### Density, longitudinal speed of sound and bulk modulus for a set of crystals of three elements

The table lists the density, longitudinal speed of sound and bulk modulus of 10 crystals of three elements, calculated with MACE-MPA-0 in MACE.

```
crystal,structure,density (g/cm³),longitudinal speed of sound (km/s),bulk modulus (GPa)
Pd7RhMo,Fmm2,11.43,4.9,180
MgCd4O5,R-3m,7.19,5.2,126
AlIn2N3,I-4m2,5.92,6.1,137
In2AsP,P4/mmm,6.27,4.3,71
YTaO4,P2_1/c,6.86,6.5,179
In2SbAs,P4/mmm,6.77,3.5,52
In2Ni3Sn,P-6m2,8.28,4.4,95
TaNbW4,Cmmm,16.68,5.3,320
MnFe2Ni,P3m1,8.46,5.3,141
K5Sr2P3,Fmmm,2.33,4.1,21
```

The highest density belongs to TaNbW4, at 16.68 g/cm³, and the lowest density to K5Sr2P3, at 2.33 g/cm³. As a tendency, the bulk modulus is higher where the density is higher. Compare In2SbAs and AlIn2N3: In2SbAs has the higher density (6.77 g/cm³, 5.92 g/cm³), but the lower bulk modulus (52 GPa, 137 GPa). Compare YTaO4 (density 6.86 g/cm³, bulk modulus 179 GPa) with In2SbAs (density 6.77 g/cm³, bulk modulus 52 GPa): close in density, clearly apart in bulk modulus.